Mean nearest-neighbour distance, Debye temperature, elastic constant C33 and longitudinal speed of sound for a set of crystals that contain sulfur

The mean nearest-neighbour distance, Debye temperature, elastic constant C33 and longitudinal speed of sound of 12 crystals that contain sulfur were computed with SIESTA, using vdW-DF-cx, and are shown in the following table.

```json
[
  {"crystal": "Cd2HgSeS2", "structure": "P3m1", "mean nearest-neighbour distance (Å)": 2.58, "elastic Debye temperature (K)": 166.96, "C33 (GPa)": 82, "longitudinal speed of sound (km/s)": 3.5},
  {"crystal": "MgS", "structure": "P6_3mc", "mean nearest-neighbour distance (Å)": 2.48, "elastic Debye temperature (K)": 349.11, "C33 (GPa)": 81, "longitudinal speed of sound (km/s)": 6.2},
  {"crystal": "Sn2SeS", "structure": "R-3m", "mean nearest-neighbour distance (Å)": 2.95, "elastic Debye temperature (K)": 264.69, "C33 (GPa)": 77, "longitudinal speed of sound (km/s)": 4.2},
  {"crystal": "MgZn4Se2S3", "structure": "R3m", "mean nearest-neighbour distance (Å)": 2.39, "elastic Debye temperature (K)": 285.96, "C33 (GPa)": 110, "longitudinal speed of sound (km/s)": 4.8},
  {"crystal": "CdS", "structure": "P6_3mc", "mean nearest-neighbour distance (Å)": 2.52, "elastic Debye temperature (K)": 207.30, "C33 (GPa)": 99, "longitudinal speed of sound (km/s)": 4.2},
  {"crystal": "AgGaS2", "structure": "P-4m2", "mean nearest-neighbour distance (Å)": 2.37, "elastic Debye temperature (K)": 231.77, "C33 (GPa)": 103, "longitudinal speed of sound (km/s)": 4.4},
  {"crystal": "ZnAg2SnS4", "structure": "I-42m", "mean nearest-neighbour distance (Å)": 2.42, "elastic Debye temperature (K)": 217.69, "C33 (GPa)": 91, "longitudinal speed of sound (km/s)": 4.2},
  {"crystal": "CdHgSeS", "structure": "P3m1", "mean nearest-neighbour distance (Å)": 2.56, "elastic Debye temperature (K)": 154.92, "C33 (GPa)": 87, "longitudinal speed of sound (km/s)": 3.5},
  {"crystal": "ZnS", "structure": "P6_3mc", "mean nearest-neighbour distance (Å)": 2.33, "elastic Debye temperature (K)": 301.51, "C33 (GPa)": 128, "longitudinal speed of sound (km/s)": 5.1},
  {"crystal": "Cu2ZnSnS4", "structure": "I-42m", "mean nearest-neighbour distance (Å)": 2.32, "elastic Debye temperature (K)": 307.57, "C33 (GPa)": 103, "longitudinal speed of sound (km/s)": 5.0},
  {"crystal": "Pb2SeS", "structure": "R-3m", "mean nearest-neighbour distance (Å)": 3.01, "elastic Debye temperature (K)": 215.45, "C33 (GPa)": 78, "longitudinal speed of sound (km/s)": 3.5},
  {"crystal": "Sc2GaInS6", "structure": "R3", "mean nearest-neighbour distance (Å)": 2.49, "elastic Debye temperature (K)": 328.66, "C33 (GPa)": 115, "longitudinal speed of sound (km/s)": 5.7}
]
```

There is a tendency for the mean nearest-neighbour distance to be smaller when the elastic constant C33 is higher. The tendency does not hold for Sc2GaInS6 and AgGaS2. With 115 GPa against 103 GPa, Sc2GaInS6 has the higher elastic constant C33, but with 2.49 Å against 2.37 Å, its mean nearest-neighbour distance is larger. Of the crystals in the table, ZnS has the highest elastic constant C33 (128 GPa) and Sn2SeS the lowest (77 GPa). The 4 crystals that contain zinc have a mean elastic constant C33 of 108 GPa. For the others, the mean is 90 GPa.

These calculations say nothing about whether all of the crystals can be made, and several of them exist only on paper.